The table below gives calculated values of the surface energy and mean nearest-neighbour distance for 9 films that contain germanium. All calculations used CHGNet 0.3.0 as implemented in the chgnet package.

| crystal | crystal structure | film | surface energy (J/m²) | mean nearest-neighbour distance (Å) |
|---|---|---|---|---|
| GeC(11-20) | R-3m | 4.9 Å | 0.430 | 1.7159 |
| GeSnO4(100) | P-42_1m | 9.2 Å | 0.746 | 1.9094 |
| GeSn2C(100) | Pmn2_1 | 3.9 Å | 0.579 | 2.2481 |
| Co2SiGe(001) | P2_1 | 9.0 Å | 1.126 | 2.3100 |
| CoNiGe2(010) | Pmn2_1 | 10.5 Å | 1.300 | 2.3531 |
| MgGeP2(110) | I-42d | 8.2 Å | 0.517 | 2.3560 |
| MnNi2Ge(110) | Heusler | 4.1 Å | 0.858 | 2.4068 |
| PtGe2(100) | Pnnm | 14.6 Å | 0.809 | 2.4900 |
| Sc2GeTe4(100) | I-4m2 | 11.7 Å | 0.141 | 2.8127 |

The mean nearest-neighbour distance ranges from 1.7159 Å for GeC(11-20) to 2.8127 Å for Sc2GeTe4(100). In the present data, surface energy and mean nearest-neighbour distance vary largely independently of each other.